Below are 19 crystals that contain oxygen. For each, the formation energy, density and band gap were calculated. The calculations used HSE06 in VASP 6.6.1.

| crystal | structure | formation energy (eV/atom) | density (g/cm³) | band gap (eV) |
|---|---|---|---|---|
| SrGe2PbO6 | R-3m | -1.829 | 8.00 | 1.488 |
| GaInAg2O4 | P2/c | -1.198 | 7.19 | 1.767 |
| Au2MoO4 | spinel | -0.724 | 8.66 | 1.976 |
| Al2CuAgO4 | P-6m2 | -2.149 | 5.72 | 2.448 |
| Sr2CuAuO4 | C2/m | -1.615 | 6.84 | 2.582 |
| ZrPb2O4 | I4/mmm | -2.031 | 8.63 | 2.813 |
| ZnAgAsO4 | I-4 | -1.185 | 4.86 | 2.813 |
| NaNbO3 | cubic perovskite | -2.623 | 4.48 | 2.997 |
| CaIn2O4 | spinel | -2.087 | 5.54 | 3.565 |
| YBiO3 | P3m1 | -2.379 | 7.94 | 3.750 |
| Sn2Bi2O7 | Fd-3m | -1.473 | 8.55 | 3.864 |
| TaBiO4 | I4_1/amd | -2.129 | 7.99 | 4.038 |
| YAlO3 | cubic perovskite | -3.399 | 5.48 | 4.415 |
| Zr2TiSnO8 | C222 | -3.025 | 4.93 | 4.945 |
| TiSiO4 | P2_1 | -3.068 | 2.14 | 5.443 |
| GeO2 | P3_221 | -1.745 | 4.12 | 5.535 |
| ScGaO3 | R3c | -2.830 | 5.07 | 5.663 |
| HfSiO4 | F-43m | -3.243 | 3.29 | 6.355 |
| Na2BH4ClO4 | P4/nmm | -1.668 | 2.08 | 6.609 |

The density is highest for Au2MoO4 and lowest for Na2BH4ClO4. The values are 8.66 g/cm³ and 2.08 g/cm³. Where the band gap is larger, the density is mostly lower.

Check Sn2Bi2O7 and Al2CuAgO4 for yourself. Sn2Bi2O7 has the larger band gap (3.864 eV, against 2.448 eV for Al2CuAgO4), yet its density (8.55 g/cm³) is higher than that of Al2CuAgO4 (5.72 g/cm³). Another counterexample is TaBiO4 compared with ZnAgAsO4. TaBiO4 has the larger band gap (4.038 eV vs. 2.813 eV). Its density is higher (7.99 g/cm³ vs. 4.86 g/cm³).